# Calculated formation energy and volume per atom of crystals that contain gallium

The table lists the formation energy and volume per atom of 12 crystals that contain gallium, calculated with PBE in VASP 6.6.1. Mean atomic masses were determined from the formulae and are not outputs of the calculations.

| crystal | structure | formation energy (eV/atom) | volume per atom (Å³) | mean atomic mass (u) |
|---|---|---|---|---|
| Sc6Ga2InN9 | P-31m | −1.203 | 11.3 | 36 |
| CsGaTeSe | Pmm2 | −0.634 | 39.7 | 102 |
| V4Ga2PN | P-3m1 | −0.525 | 13.3 | 49 |
| Al5GaSb2As3P | Pm | −0.346 | 25.2 | 59 |
| Y8MnGa3 | P6_3mc | −0.322 | 25.6 | 81 |
| Al3Ga3BiAs5 | P3m1 | −0.295 | 25.2 | 73 |
| Ga4Te3S | Cmmm | −0.275 | 27.3 | 87 |
| GaIn4AsP4 | Imm2 | −0.248 | 25.9 | 73 |
| PrMn5Ga7 | Cm | −0.207 | 15.6 | 70 |
| Ga7Sb4P3 | Imm2 | −0.205 | 25.8 | 76 |
| AlGa4Sb4As | Cm | −0.187 | 28.8 | 87 |
| VGaSnC | P3m1 | 0.451 | 17.3 | 63 |

A larger volume per atom mostly goes with a higher mean atomic mass. An exception is seen for Al5GaSb2As3P and PrMn5Ga7: Al5GaSb2As3P has the larger volume per atom of the two (25.2 Å³ against 15.6 Å³), yet its mean atomic mass is lower (59 u against 70 u).

With PBE, volumes are usually found slightly larger than measured, so the densities are slightly too low.